### Calculated elastic constant C11, mean nearest-neighbour distance and shear modulus of crystals that contain oxygen

In the following table, 8 crystals that contain oxygen are compared by their elastic constant C11, mean nearest-neighbour distance and shear modulus, each value calculated with r2SCAN+D3(BJ) in VASP.

| crystal | structure | C11 (GPa) | mean nearest-neighbour distance (Å) | shear modulus (GPa) |
|---|---|---|---|---|
| TeCO | R3m | 12 | 1.418 | 4.81 |
| CSO | R3m | 12 | 1.295 | 4.38 |
| HO | P4_12_12 | 70 | 0.998 | 19.06 |
| Cu2O | Pn-3m | 138 | 1.835 | 3.38 |
| PbO2 | rutile | 151 | 2.160 | 47.93 |
| CaO | rock salt | 247 | 2.394 | 84.87 |
| CaSnO3 | cubic perovskite | 347 | 2.171 | 95.78 |
| NiO2 | P6_3mc | 382 | 1.861 | 51.34 |

On the whole, a higher elastic constant C11 goes with a higher shear modulus in this table. For Cu2O and TeCO the tendency does not hold. With 138 GPa, the elastic constant C11 of Cu2O is higher than the 12 GPa of TeCO, yet its shear modulus, 3.38 GPa, is lower than 4.81 GPa.